### Computed mean nearest-neighbour distance and surface energy for films with (001) faces that contain tin

For 10 films with (001) faces that contain tin, the mean nearest-neighbour distance and surface energy were calculated with SevenNet-l3i5 using SevenNet, and the results are collected in the table below.

| crystal | crystal structure | film | mean nearest-neighbour distance (Å) | surface energy (J/m²) |
|---|---|---|---|---|
| SnTe(001) | rock salt | 9.6 Å | 3.1169 | 0.199 |
| AuSn4(001) | Ccce | 9.8 Å | 2.8227 | 0.289 |
| BaSn(001) | Cmcm | 14.2 Å | 3.3108 | 0.310 |
| Sn(001) | I4_1/amd | 4.0 Å | 2.9538 | 0.348 |
| Ti3Sn2Sb2(001) | C2/m | 5.4 Å | 2.7550 | 0.531 |
| CuAuSn2(001) | Pnnm | 6.4 Å | 2.7045 | 0.559 |
| ZnSnO3(001) | C2/m | 7.6 Å | 1.9785 | 0.784 |
| SnO2(001) | Fd-3m | 9.0 Å | 2.0958 | 0.820 |
| NiSn(001) | Pnma | 8.7 Å | 2.5476 | 0.842 |
| GeSnO4(001) | P2_1/c | 9.9 Å | 1.9025 | 1.115 |

The largest mean nearest-neighbour distance in the table belongs to BaSn(001), at 3.3108 Å, while the smallest is that of GeSnO4(001), at 1.9025 Å. Crystals with a larger mean nearest-neighbour distance tend to have a lower surface energy, although the relation is not strict. The tendency does not hold for NiSn(001) and ZnSnO3(001). The mean nearest-neighbour distance is 2.5476 Å for NiSn(001) and 1.9785 Å for ZnSnO3(001), but the surface energy of NiSn(001), 0.842 J/m², is higher than the 0.784 J/m² of ZnSnO3(001).